Listed below are the minimum direct gaps of 13 crystals of space group P-1, as calculated with HSE06@PBE in GPAW. All structures were first relaxed with PBE+D3(BJ), and these relaxed structures were used here. No calculation is needed for the mean atomic mass, which follows from the formula alone.

| crystal | mean atomic mass (u) | minimum direct gap (eV) |
|---|---|---|
| Re3Te2Se2Br | 131.46 | 1.45 |
| As2Se3S11 | 46.21 | 1.57 |
| HgSbS3 | 83.71 | 1.68 |
| ReSeS | 99.08 | 1.72 |
| SbI3Cl8 | 65.51 | 1.87 |
| Re3Se4Cl | 113.75 | 1.89 |
| Re3S4Cl | 90.29 | 1.99 |
| NbSeSBr2 | 72.75 | 2.19 |
| LiAgAu2Cl8 | 66.03 | 2.49 |
| RbBH8O7 | 12.73 | 6.18 |
| KBH8O7 | 10.00 | 6.27 |
| NaBH8O7 | 9.05 | 6.32 |
| LiBH8O7 | 8.11 | 6.38 |

Of all entries, LiBH8O7 has the largest minimum direct gap (6.38 eV) and Re3Te2Se2Br the smallest (1.45 eV). Across the table, a lower mean atomic mass is mostly found in crystals whose minimum direct gap is larger. Against this tendency, Re3S4Cl has a larger minimum direct gap than As2Se3S11 (1.99 eV against 1.57 eV) but a higher mean atomic mass (90.29 u against 46.21 u). Likewise, Re3Se4Cl has a larger minimum direct gap than HgSbS3 (1.89 eV and 1.68 eV, respectively), while its mean atomic mass is higher than that of HgSbS3 (113.75 u against 83.71 u). A mean minimum direct gap of 6.29 eV is found for the 4 crystals that contain boron, and one of 1.87 eV for all others. The minimum direct gap decreases steadily down the group: LiBH8O7 6.38 eV, NaBH8O7 6.32 eV, KBH8O7 6.27 eV, RbBH8O7 6.18 eV.